Using SIESTA 5.4.2 and RPBE, we calculated the lattice parameter a and Young's modulus for 14 crystals with the zinc-blende structure, and the table shows the results. One property here is not a result of the calculations at all: the mean atomic mass follows from the formula alone.

| crystal | mean atomic mass (u) | a (Å) | Young's modulus (GPa) |
|---|---|---|---|
| CdTe | 120.0 | 6.7553 | 29.1 |
| HgSe | 139.8 | 6.2752 | 32.7 |
| HgTe | 164.1 | 6.6487 | 35.7 |
| MgTe | 76.0 | 6.5965 | 36.5 |
| MgSe | 51.6 | 6.0902 | 50.3 |
| ZnTe | 96.5 | 6.2516 | 57.4 |
| ZnSe | 72.2 | 5.8099 | 69.6 |
| GeSn | 95.7 | 6.3235 | 69.8 |
| AlSb | 74.4 | 6.2786 | 75.6 |
| WC | 97.9 | 4.7215 | 82.9 |
| GaAs | 72.3 | 5.8597 | 99.3 |
| SiGe | 50.4 | 5.6753 | 136.1 |
| SnC | 65.4 | 5.1547 | 193.1 |
| HfN | 96.2 | 4.9410 | 219.3 |

Here lattice parameter a and Young's modulus pull in opposite directions. Where the lattice parameter a is larger, the Young's modulus is usually lower. Not every crystal fits. GeSn has a lattice parameter a of 6.3235 Å and MgSe one of 6.0902 Å, so the lattice parameter a of GeSn is larger. Yet the Young's modulus of GeSn is higher: 69.8 GPa against 50.3 GPa. The comparison of MgTe with HgSe also goes against the trend. The lattice parameter a of MgTe is larger (6.5965 Å versus 6.2752 Å), while its Young's modulus (36.5 GPa) is higher than that of HgSe (32.7 GPa). In ZnTe 57.4 GPa, CdTe 29.1 GPa, HgTe 35.7 GPa, only one element changes as it moves down its group, and the Young's modulus does not follow a single trend.